## Table of mean nearest-neighbour distance, Young's modulus and elastic constant C44 for crystals of two elements

This table gives mean nearest-neighbour distance, Young's modulus and elastic constant C44 for 11 crystals of two elements. Calculations done in Quantum ESPRESSO at the PBE level.

```
crystal            mean nearest-neighbour distance (Å)  Young's modulus (GPa)  C44 (GPa)
SiC (R-3m)                                        1.76                  377.9        120
SiO2 (I4_1/amd)                                   1.77                  368.1        164
MoSi2 (P6_222)                                    2.57                  362.3        142
Be5Au (F-43m)                                     2.28                  280.5        113
TiO2 (P4_2/mnm)                                   1.96                  279.3        117
NiH (rock salt)                                   1.86                  181.5         77
SiO2 (Fd-3m)                                      1.61                  143.5         81
MnAu (CsCl type)                                  2.79                   98.5         67
AuPt (P4/mmm)                                     2.84                   93.2         40
InP (zinc blende)                                 2.58                   79.1         42
KI (rock salt)                                    3.58                   14.8          4
```

SiO2 (I4_1/amd) has the highest elastic constant C44 in the table, 164 GPa. KI has the lowest, 4 GPa. Most crystals here follow one pattern. The higher the Young's modulus, the higher the elastic constant C44. A few break it. One case that does not fit: SiC against SiO2 (I4_1/amd). The Young's modulus of SiC is higher (377.9 GPa against 368.1 GPa). Its elastic constant C44 is lower (120 GPa against 164 GPa). Of these crystals, 4 contain silicon. Their elastic constants C44 average 127 GPa, against 66 GPa for the others.